**Band gaps for a set of crystals of space group R-3m that contain fluorine**

The table below lists the band gaps of 10 crystals of space group R-3m that contain fluorine, calculated with WC in FLEUR MaX-R8.1. I should mention that the geometries were relaxed with PBEsol before these calculations were done. The mean atomic mass is given by the formula alone, so it is not a calculated result.

| crystal | band gap (eV) | mean atomic mass (u) |
|---|---|---|
| Na3Li2F5 | 6.9 | 18 |
| Na4LiF5 | 6.4 | 19 |
| KNaF2 | 6.2 | 25 |
| RbNaF2 | 5.8 | 37 |
| YOF | 5.0 | 41 |
| CsNaF2 | 5.7 | 48 |
| Y2CF | 0.0 | 52 |
| LaYCF | 0.0 | 65 |
| NaTlF2 | 2.5 | 66 |
| La2CF | 0.0 | 77 |

As a rule, a larger band gap goes with a lower mean atomic mass in this table, with some exceptions. NaTlF2 and Y2CF go against this. The band gap of NaTlF2 is larger (2.5 eV against 0.0 eV), but its mean atomic mass is higher than that of Y2CF (66 u against 52 u).

On average, the band gap is 0.0 eV for the 3 crystals that contain carbon and 5.5 eV for the remaining ones. In the series KNaF2 6.2 eV, RbNaF2 5.8 eV, CsNaF2 5.7 eV, only one element changes, moving down a group of the periodic table, and the band gap falls at every step.